Calculated maximum zone-centre phonon frequency without LO shift, density of states near the Fermi level and volume per atom of crystals of two elements

This table covers 9 crystals of two elements. For each, it gives the maximum zone-centre phonon frequency without LO shift, density of states near the Fermi level and volume per atom. We calculated them with PBE+D4 in CP2K.

| crystal | structure | max. phonon at Γ, no LO shift (cm⁻¹) | DOS within 0.2 eV of the Fermi level (states/eV per atom) | volume per atom (Å³) |
|---|---|---|---|---|
| ZnAu | CsCl type | 157.6 | 0.235 | 15.54 |
| CuSe | P4_2/mmc | 254.0 | 0.346 | 20.84 |
| CuS | P4_2/mmc | 353.2 | 0.385 | 17.76 |
| AgSe3 | P4/mmm | 211.1 | 0.434 | 21.61 |
| CaAl2 | cubic Laves | 354.2 | 0.447 | 20.87 |
| CuO | P4_2/mmc | 535.6 | 0.544 | 11.08 |
| BaHg | CsCl type | 73.4 | 0.695 | 35.60 |
| CsK3 | Fm-3m | 65.2 | 0.917 | 83.77 |
| K3Ba | Fm-3m | 82.3 | 1.150 | 70.56 |

The volume per atom and the density of states near the Fermi level tend to rise together. A larger volume per atom usually goes with a higher density of states near the Fermi level. An exception is CuSe. Its volume per atom of 20.84 Å³ is larger than the 11.08 Å³ of CuO. Its density of states near the Fermi level of 0.346 states/eV per atom is lower than the 0.544 states/eV per atom of CuO.